We run VASP with PBEsol on 15 films that contain gallium and report their calculated work function and density of states near the Fermi level in the table.

```
crystal             crystal structure                     film  work function (eV)  DOS within 0.2 eV of the Fermi level (states/eV per atom)
ZrGaH3(001)                      Cmcm                    5.5 Å                 4.3                                                       0.26
Ga4In2Au3(0001)                 P-3m1                   10.8 Å                 4.0                                                       0.36
Mg2Al3Ga5Au5(110)                   –  11 Å, Mg at the surface                 4.2                                                       0.38
Al5Ga(100)                       C2/m                    6.0 Å                 4.5                                                       0.42
GaNi2Bi(010)                   Pmc2_1                   12.0 Å                 4.3                                                       0.43
MgGaIn2(110)                    I-4m2                    8.8 Å                 4.1                                                       0.50
Y3Ga3Ni2Pt4(10-10)                  –  11 Å, Ni at the surface                 3.5                                                       0.58
SrGaCu2(11-20)                   R-3m                    8.4 Å                 3.6                                                       0.68
Lu2MgGa(110)                  Heusler                    7.5 Å                 3.9                                                       0.76
Ga3Co(100)                   P4_2/mnm                    6.2 Å                 4.3                                                       0.78
Ga6Co4Cu5(110)                      –  10 Å, Co at the surface                 4.6                                                       0.92
GaFe3(111)                 Cu3Au type                    8.3 Å                 4.9                                                       0.95
Ti3AlGaGe(100)                      –   8 Å, Ge at the surface                 4.0                                                       1.01
Ti3Al2Ga(100)                       –   8 Å, Al at the surface                 4.0                                                       1.23
Ti6Al5Ga(001)                    C2/m                    5.9 Å                 4.1                                                       1.26
```

Of all entries, Ti6Al5Ga(001) has the highest density of states near the Fermi level, at 1.26 states/eV per atom, and ZrGaH3(001) has the lowest, at 0.26 states/eV per atom. In this table, the work function and the density of states near the Fermi level show no clear relation. The mean density of states near the Fermi level reaches 1.17 states/eV per atom among the 3 crystals that contain titanium and 0.58 states/eV per atom among the rest.